I calculated the distance to the site's neighbours, substitution energy, gap between filled and empty levels and change in volume per atom of 9 iridium-doped crystals with PBEsol in the unnamed plane-wave code. The results are in the table.

\begin{tabular}{lrrrrrr}
\hline
crystal & crystal structure & defect & mean distance to neighbours (Å) & substitution energy (eV) & gap between filled and empty levels (eV) & change in volume (\%) \\
\hline
CdAs2 & I4\_122 & Ir-doped, cell of 24 atoms & 2.4105 & 1.9 & 0.000 & -2.9 \\
In2S3 & R-3c & Ir-doped, cell of 30 atoms & 2.3807 & 0.7 & 0.294 & -2.5 \\
CdS & zinc blende & Ir-doped, cell of 32 atoms & 2.3259 & 3.5 & 0.000 & -1.4 \\
InGaZnO4 & R3m & Ir-doped, cell of 49 atoms & 2.0592 & 2.9 & 0.047 & -0.8 \\
NbCu3S4 & P-43m & Ir-doped, cell of 32 atoms & 2.2484 & 4.9 & 0.453 & 0.4 \\
AlN & wurtzite & Ir-doped, cell of 48 atoms & 2.0738 & 7.5 & 0.683 & 0.8 \\
LiLa2FeO6 & R-3 & Ir-doped, cell of 40 atoms & 1.9297 & 2.0 & 0.000 & 2.0 \\
FeAs2 & Pnnm & Ir-doped, cell of 24 atoms & 2.4481 & -0.1 & 0.000 & 2.2 \\
SiO2 & P3\_221 & Ir-doped, cell of 27 atoms & 1.8894 & 10.0 & 0.475 & 3.4 \\
\hline
\end{tabular}

Crystals with a higher substitution energy mostly have a larger gap between filled and empty levels as well, though not without exceptions. Not every pair follows the tendency. Ir-doped CdS has a higher substitution energy than Ir-doped In2S3 (3.5 eV against 0.7 eV), yet its gap between filled and empty levels of 0.000 eV is smaller than the 0.294 eV of Ir-doped In2S3.

Defect energies are for neutral defects, with atoms exchanged with the pure elements.